For 6 crystals of three elements, the elastic constant C11, band gap, elastic constant C33 and elastic constant C12 have been calculated with PBEsol, using the unnamed code. The results are collected in the table below.

```
crystal,C11 (GPa),band gap (eV),C33 (GPa),C12 (GPa)
TaWO4 (I-4m2),781.1,0.00,325,99.5
Mn3Ge2Pb (P6/mmm),263.3,0.00,230,87.7
ThNCl (P4/nmm),188.3,2.25,115,61.1
MgZn4O5 (I-4),181.7,1.12,165,109.5
MgHgS2 (P3m1),82.6,0.74,88,51.4
SrZn2Ag (P4/mmm),54.8,0.00,87,45.3
```

The values of band gap and elastic constant C33 do not appear to be related in any systematic way here.